Crystals with the hcp structure, with calculated bulk modulus, lattice parameter c, elastic constant C13 and Debye temperature

This table gives the bulk modulus, lattice parameter c, elastic constant C13 and Debye temperature of 12 crystals with the hcp structure. The values come from PET-MAD-S 1.6 calculations run in UPET 0.3.1.

| crystal | bulk modulus (GPa) | c (Å) | C13 (GPa) | elastic Debye temperature (K) |
|---|---|---|---|---|
| Li | 13.4 | 5.1089 | 4 | 389 |
| Mg | 37.7 | 5.1741 | 18 | 398 |
| Lu | 42.1 | 5.5333 | 24 | 152 |
| Hf | 80.8 | 5.0796 | 30 | 226 |
| Pb | 41.6 | 5.8824 | 32 | 76 |
| Al | 86.0 | 4.6614 | 43 | 435 |
| Zr | 82.5 | 5.1871 | 46 | 259 |
| Ag | 82.0 | 4.7889 | 52 | 223 |
| Ti | 97.7 | 4.6813 | 55 | 324 |
| Cu | 137.9 | 4.1420 | 83 | 341 |
| Pd | 169.1 | 4.5759 | 123 | 246 |
| Ru | 263.1 | 4.2703 | 137 | 488 |

The bulk modulus and the elastic constant C13 tend to rise together. Where the bulk modulus is higher, the elastic constant C13 is mostly higher too. Against the trend, the elastic constant C13 of Al is lower than that of Ag, at 43 GPa against 52 GPa. This holds although the bulk modulus of Al is higher, at 86.0 GPa against 82.0 GPa. The largest value of the elastic constant C13 is 137 GPa, for Ru. The smallest is 4 GPa, for Li.